Crystals that contain arsenic: elastic constant C12 and maximum zone-centre phonon frequency without LO shift

For 19 crystals that contain arsenic, we compute the elastic constant C12 and maximum zone-centre phonon frequency without LO shift with PBE+D3, using CP2K 2026.2, and collect the results in the table below.

| crystal | structure | C12 (GPa) | max. phonon at Γ, no LO shift (cm⁻¹) |
|---|---|---|---|
| Lu2BiAs | R-3m | 32.83 | 165 |
| Ag2PbAsI | P3m1 | 31.11 | 185 |
| Ba2Ag2AsP | P-6m2 | 31.56 | 196 |
| InAs | zinc blende | 41.44 | 205 |
| Ca4BiAs | I4mm | 16.53 | 232 |
| Ca4SbAs | I4mm | 16.03 | 237 |
| Ga3In2As4P | R3m | 38.06 | 346 |
| AlAs | zinc blende | 51.44 | 351 |
| Al3Sb2As | I-4m2 | 22.23 | 352 |
| Al2SbAs | P3m1 | 38.46 | 354 |
| Al2SbAs | R3m | 35.00 | 356 |
| Al4SbAs3 | P-43m | 46.95 | 386 |
| Al2AsP | R3m | 47.31 | 420 |
| AlIn2AsP2 | P3m1 | 42.03 | 420 |
| Al3AsP2 | P3m1 | 48.62 | 437 |
| GaInAsN | P3m1 | 74.08 | 536 |
| AlBSbAs | R3m | 35.87 | 590 |
| BAs | zinc blende | 62.53 | 694 |
| AlBAsN | P-6m2 | 132.87 | 954 |

Of all the crystals here, AlBAsN shows the highest elastic constant C12, at 132.87 GPa, while Ca4SbAs shows the lowest elastic constant C12, at 16.03 GPa. Most crystals follow one pattern here: the higher the maximum zone-centre phonon frequency without LO shift, the higher the elastic constant C12.

AlBSbAs does not follow this trend. Its maximum zone-centre phonon frequency without LO shift is higher than that of AlAs (590 cm⁻¹ against 351 cm⁻¹), but its elastic constant C12 is lower (35.87 GPa against 51.44 GPa). Averaged over the 3 crystals that contain boron, the elastic constant C12 is 77.09 GPa. For the remaining crystals, the mean is 38.35 GPa.